## Point defects in crystals that contain titanium compared by change in volume per atom and substitution energy

We take 7 point defects in crystals that contain titanium and compare their change in volume per atom and substitution energy, calculated with BEEF-vdW using VASP.

```
crystal	crystal structure	defect	change in volume (%)	substitution energy (eV)
SrTiO3	I4/mcm	Pb-doped, cell of 40 atoms	3.0	7.9
TiO2	I4_1/amd	Bi-doped, cell of 30 atoms	5.2	7.4
Ti3AlC	Pm-3m	Ta-doped, cell of 40 atoms	0.3	0.7
TiTaAl2	P4/mmm	Zn-doped, cell of 32 atoms	-0.1	0.6
TiAlCu2	Heusler	Zn-doped, cell of 32 atoms	-0.2	0.4
TiNb2Mo3	P4/mmm	Hf-doped, cell of 24 atoms	0.7	0.4
Ti	hcp	Co-doped, cell of 36 atoms	-1.3	0.3
```

Looking at change in volume per atom, the range runs from -1.3 % for Co-doped Ti up to 5.2 % for Bi-doped TiO2. A higher substitution energy usually comes with a larger change in volume per atom here, with some exceptions.

Compare Zn-doped TiTaAl2 and Hf-doped TiNb2Mo3. The substitution energy of Zn-doped TiTaAl2 is higher (0.6 eV against 0.4 eV), but its change in volume per atom is smaller (-0.1 % against 0.7 %). The 3 crystals that contain aluminium have a mean change in volume per atom of 0.0 %. For the others it is 1.9 %. The defect energies are for neutral defects, with atoms exchanged with the pure elements.